Calculated values of the substitution energy and change in volume per atom are reported for 12 point defects in crystals that contain oxygen. VASP 6.6.1 was used throughout, with PBEsol as the method.

```
crystal    crystal structure                                                               defect  substitution energy (eV)  change in volume (%)
SiGeO4                  Cmmm                                           Cl-doped, cell of 24 atoms                     5.966                14.621
Mg5ZnO6                 Cmmm                                           Sb-doped, cell of 24 atoms                     7.579                 8.695
Al2GaInO6                 Cm                                           Cd-doped, cell of 30 atoms                     6.395                 4.702
ZnCdSiO4          I2_12_12_1                                           In-doped, cell of 28 atoms                     6.861                 4.700
TaVO5                 P4/nmm                                           Sn-doped, cell of 28 atoms                     5.524                 1.953
ZnCdO2                  P3m1                                            F-doped, cell of 32 atoms                    -0.822                 1.233
HfTi3O8                 Immm                                           Nb-doped, cell of 36 atoms                     1.376                 1.182
AlGaIn2O6              P-6m2                                           Si-doped, cell of 40 atoms                     1.902                 0.685
BaSrTi2O6               Amm2                                           Nb-doped, cell of 40 atoms                     0.965                 0.658
Ta2O5                   Cmmm  Ge-doped, +0.8% biaxial strain in the (001) plane, cell of 42 atoms                     6.354                -0.664
Zr3HfO8                I-42m                                           Ti-doped, cell of 24 atoms                     1.466                -0.675
ZnSnBi2O6                 R3                                           Ti-doped, cell of 40 atoms                    -2.857                -2.155
```

A tendency for the change in volume per atom to be larger in crystals whose substitution energy is higher can be seen in the table. A deviation is observed for Ge-doped Ta2O5 compared with F-doped ZnCdO2. Its substitution energy is higher (6.354 eV against -0.822 eV), but its change in volume per atom (-0.664 %) is smaller than that of F-doped ZnCdO2 (1.233 %). The change in volume per atom ranges from -2.155 % for Ti-doped ZnSnBi2O6 to 14.621 % for Cl-doped SiGeO4.